# Calculated Debye temperature, elastic constant C44 and elastic constant C11 for crystals of two elements

For 9 crystals of two elements I have put together the Debye temperature, elastic constant C44 and elastic constant C11 below. None of these numbers are measured. They come from r2SCAN+rVV10 calculations run in VASP.

<table>
<tr><th>crystal</th><th>structure</th><th>elastic Debye temperature (K)</th><th>C44 (GPa)</th><th>C11 (GPa)</th></tr>
<tr><td>CsH</td><td>rock salt</td><td>145.4</td><td>4</td><td>29</td></tr>
<tr><td>InAs</td><td>zinc blende</td><td>244.8</td><td>38</td><td>84</td></tr>
<tr><td>MgAu</td><td>CsCl type</td><td>234.5</td><td>60</td><td>117</td></tr>
<tr><td>Cu2O</td><td>Pn-3m</td><td>111.5</td><td>3</td><td>138</td></tr>
<tr><td>Si5C3</td><td>P-43m</td><td>953.5</td><td>162</td><td>303</td></tr>
<tr><td>Fe4N</td><td>Pm-3m</td><td>274.1</td><td>7</td><td>315</td></tr>
<tr><td>TiNi3</td><td>Cu3Au type</td><td>540.2</td><td>135</td><td>326</td></tr>
<tr><td>TiRu</td><td>CsCl type</td><td>515.8</td><td>97</td><td>473</td></tr>
<tr><td>ZrO2</td><td>fluorite</td><td>651.1</td><td>72</td><td>564</td></tr>
</table>

Of the crystals in the table, Si5C3 has the highest Debye temperature (953.5 K) and Cu2O the lowest Debye temperature (111.5 K). On the whole, the Debye temperature goes up with the elastic constant C44: where the elastic constant C44 is higher, the Debye temperature is mostly higher too. An example that does not fit is MgAu, whose elastic constant C44 of 60 GPa is higher than the 7 GPa of Fe4N, while its Debye temperature, at 234.5 K, is lower than the 274.1 K of Fe4N.